What you see in the table are the band gaps of 11 crystals of space group Cmc2_1, calculated with LDA using GPAW 26.7.0. One thing to keep in mind is that the structures were relaxed with rev-vdW-DF2 before these calculations were done. We didn't compute the mean atomic mass. It is set by the formula of each crystal.

```
crystal  band gap (eV)  mean atomic mass (u)
GeSnSe2           0.19                 87.32
SnO               1.25                 67.35
CdSnO2            0.25                 65.78
HI                3.36                 63.95
ZnSnO2            0.72                 54.02
ZnGeO2            1.24                 42.50
CuGeO2            0.00                 42.04
HBr               4.41                 40.46
MgGeO2            1.75                 32.23
HCl               5.49                 18.23
HF                7.46                 10.00
```

If you scan the band gap column, the top value belongs to HF with 7.46 eV and the bottom value to CuGeO2 with 0.00 eV. In general, a higher mean atomic mass comes with a smaller band gap in this table, with some exceptions. One pair that breaks the pattern is SnO and CuGeO2. The mean atomic mass of SnO is 67.35 u and that of CuGeO2 is 42.04 u, yet the band gap of SnO, 1.25 eV, is larger than the 0.00 eV of CuGeO2.